## Elastic constant C44, elastic constant C12 and Young's modulus in a set of crystals of two elements

Using Quantum ESPRESSO 7.5 with revPBE+D3(BJ), the elastic constant C44, elastic constant C12 and Young's modulus of 11 crystals of two elements were calculated, and they are listed in the following table.

| crystal | C44 (GPa) | C12 (GPa) | Young's modulus (GPa) |
|---|---|---|---|
| HgSe (zinc blende) | 18 | 46 | 29.7 |
| Li3Cd (Fm-3m) | 24 | 26 | 29.2 |
| BaO (rock salt) | 34 | 43 | 95.0 |
| ZnTe (zinc blende) | 31 | 42 | 58.2 |
| MgTe (zinc blende) | 16 | 35 | 29.4 |
| SrO (rock salt) | 53 | 43 | 142.7 |
| Li3Au (Fm-3m) | 35 | 46 | 37.2 |
| HgTe (zinc blende) | 17 | 37 | 29.8 |
| CaO (rock salt) | 74 | 52 | 192.5 |
| ZnCl2 (P4_2/nmc) | 13 | 2 | 27.5 |
| MgO (rock salt) | 147 | 82 | 314.6 |

Among these crystals, the elastic constant C12 is highest for MgO (82 GPa) and lowest for ZnCl2 (2 GPa). As a tendency, the elastic constant C44 increases with the elastic constant C12, so crystals with a higher elastic constant C12 mostly show a higher elastic constant C44. HgSe and BaO break the pattern. The elastic constant C12 is 46 GPa for HgSe and 43 GPa for BaO, yet the elastic constant C44 of HgSe, 18 GPa, is lower than the 34 GPa of BaO. Grouping the crystals shows that the 4 which contain oxygen reach a mean elastic constant C12 of 55 GPa, against 33 GPa for the others.